Below are 14 crystals of the CdI2 type with their net spin moment per atom, lattice parameter c and mean nearest-neighbour distance, each calculated in the unnamed code using rVV10.

```
crystal  net moment per atom (μB)  c (Å)  mean nearest-neighbour distance (Å)
FeI2                        1.333   6.69                                 2.85
CoI2                        0.951   6.51                                 2.80
CrTe2                       0.817   6.16                                 2.72
FeBr2                       1.333   6.18                                 2.64
CoBr2                       1.000   6.02                                 2.61
MnCl2                       1.667   5.74                                 2.56
VSe2                        0.260   6.18                                 2.52
VCl2                        1.000   5.59                                 2.50
TiCl2                       0.107   6.21                                 2.50
FeCl2                       1.333   5.79                                 2.48
Al2Co                       0.169   6.13                                 2.47
CoCl2                       1.000   5.64                                 2.45
VS2                         0.192   5.82                                 2.37
CrS2                        0.688   5.39                                 2.37
```

Down one group, the mean nearest-neighbour distance rises at each step: FeCl2 2.48 Å, FeBr2 2.64 Å, FeI2 2.85 Å. Crystals with a larger mean nearest-neighbour distance tend to have a larger lattice parameter c as well. Not every pair follows the rule. The mean nearest-neighbour distance of MnCl2 is larger than that of Al2Co, 2.56 Å against 2.47 Å, yet its lattice parameter c, 5.74 Å, is smaller than that of Al2Co, 6.13 Å.